Minimum direct gaps of crystals that contain nitrogen

For 10 crystals that contain nitrogen, the minimum direct gaps were calculated with PBE0@PBE in GPAW and collected in the table below. All crystal structures came from an earlier relaxation with PBE+D3(BJ). No calculation was needed for the mean atomic mass, which followed from the formula.

| crystal | minimum direct gap (eV) | mean atomic mass (u) |
|---|---|---|
| AlB7N8 (Cmm2) | 6.16 | 13 |
| AlB5N6 (R32) | 5.93 | 14 |
| AlB3N4 (Pmm2) | 4.99 | 14 |
| AlB2N3 (P6_3/mmc) | 4.60 | 15 |
| GaB5P2N4 (Amm2) | 1.92 | 20 |
| AlBAsN (P-6m2) | 1.56 | 32 |
| AlGaIn2N4 (Pmm2) | 2.33 | 48 |
| ZrBrN (Pmmn) | 3.76 | 62 |
| Sn2BrN (Pmn2_1) | 1.39 | 83 |
| HfBrN (Pmmn) | 3.98 | 91 |

A larger minimum direct gap tended to go with a lower mean atomic mass in this table. HfBrN and AlBAsN did not fit this. The minimum direct gap of HfBrN was larger (3.98 eV against 1.56 eV), but its mean atomic mass, 91 u, was higher than the 32 u of AlBAsN. The minimum direct gap ranged from 1.39 eV for Sn2BrN to 6.16 eV for AlB7N8.